We report here the distance to the site's neighbours and maximum gap near the Fermi level of 7 point defects in crystals that contain selenium, as calculated at the PBEsol+D3 level in SIESTA 5.4.2.

```
crystal        crystal structure                      defect  mean distance to neighbours (Å)  max. gap near the Fermi level (eV)
Zn2Hg2SeS3                  P3m1  Sb-doped, cell of 32 atoms                            2.562                               0.240
Bi2SeO2                   I4/mmm                      25% Ga                            1.929                               0.324
Cd2TeSe                      R3m  Zn-doped, cell of 28 atoms                            2.571                               0.366
Bi2Sb2Te2SeS3                  –             12.5% Si, sheet                            2.232                               0.504
GaIn3Se2S2                    Pm                    12.5% Br                            2.805                               0.515
MgCdSe2                   P6_3mc                      25% Br                            2.817                               0.866
GaIn3Se4                       –             8.33% Sn, sheet                            2.733                               1.497
```

The maximum gap near the Fermi level and the distance to the site's neighbours broadly increase together across the table. This tendency is not without exceptions. Bi2SeO2 with 25% Ga has a larger maximum gap near the Fermi level than Sb-doped Zn2Hg2SeS3 (0.324 eV against 0.240 eV), yet its distance to the site's neighbours is smaller (1.929 Å against 2.562 Å). The largest distance to the site's neighbours in the table is that of MgCdSe2 with 25% Br (2.817 Å), and the smallest is that of Bi2SeO2 with 25% Ga (1.929 Å).